Using GPAW with PW91, I calculated the work function and density of states near the Fermi level of 16 films with (11-20) faces, as listed below. I used structures that had been relaxed beforehand with PBEsol.

| crystal | crystal structure | film | work function (eV) | DOS within 0.2 eV of the Fermi level (states/eV per atom) |
|---|---|---|---|---|
| Ti7S5O2(11-20) | – | 11 Å, O at the surface | 3.1 | 0.514 |
| BaSi2(11-20) | P6/mmm | 6.2 Å | 3.3 | 0.450 |
| ZrHf(11-20) | WC type | 4.8 Å | 3.3 | 1.256 |
| Sr5Si5Ge3Pb2(11-20) | – | 11 Å, Pb at the surface | 3.3 | 0.441 |
| MgBC(11-20) | P-6m2 | 7.1 Å | 3.4 | 0.193 |
| Sr5Si5Ge3Sn2(11-20) | – | 11 Å, Sn at the surface | 3.4 | 0.450 |
| TiS(11-20) | – | 11 Å, S at the surface | 3.6 | 0.785 |
| ZrTiN2(11-20) | P-6m2 | 9.1 Å | 3.6 | 0.531 |
| Ti7Te2S5(11-20) | – | 11 Å, Te at the surface | 3.7 | 0.731 |
| Ti7Se2S5(11-20) | – | 11 Å, Se at the surface | 3.8 | 0.548 |
| Ge4SnC(11-20) | P3m1 | 7.7 Å | 4.2 | 0.327 |
| CoCu(11-20) | WC type | 7.4 Å | 4.5 | 1.054 |
| Ta3W2C5(11-20) | – | 8 Å, W at the surface | 4.6 | 0.595 |
| InCuO2(11-20) | R3m | 5.1 Å | 4.7 | 0.464 |
| WSiC2(11-20) | P6_3mc | 7.7 Å | 4.7 | 0.297 |
| Si2GeC(11-20) | R3m | 5.3 Å | 4.9 | 0.469 |

In this table the work function and the density of states near the Fermi level showed no clear relation. Si2GeC(11-20) had the largest work function in the table (4.9 eV), and Ti7S5O2(11-20) had the smallest work function (3.1 eV).